Single layers: band gap and electron affinity from calculation

This table reports the band gap and electron affinity of 9 single layers, calculated with SCAN using VASP 6.6.1. Structural relaxation had been carried out separately with r2SCAN, prior to the calculations reported here.

```
crystal     band gap (eV)  electron affinity (eV)
SnPHO3                4.6                    1.87
CdBr2                 3.9                    3.75
CdPb2Br6              3.4                    3.88
PbBr2                 3.1                    4.27
Pt3Se4S2              1.7                    4.32
AlGa3Te4              1.3                    3.90
Tl2O                  1.1                    3.91
Hf3TiS8               1.1                    5.48
Hf3SnSe2S6            0.4                    6.06
```

Crystals with a larger band gap tend to have a smaller electron affinity. This does not hold for PbBr2 compared with AlGa3Te4. With a larger band gap, 3.1 eV versus 1.3 eV, PbBr2 nonetheless has a larger electron affinity, 4.27 eV versus 3.90 eV. The smallest electron affinity is found for SnPHO3 (1.87 eV), the largest electron affinity for Hf3SnSe2S6 (6.06 eV). A mean electron affinity of 5.29 eV is found for the 3 entries that contain sulfur, while the remaining entries give 3.60 eV.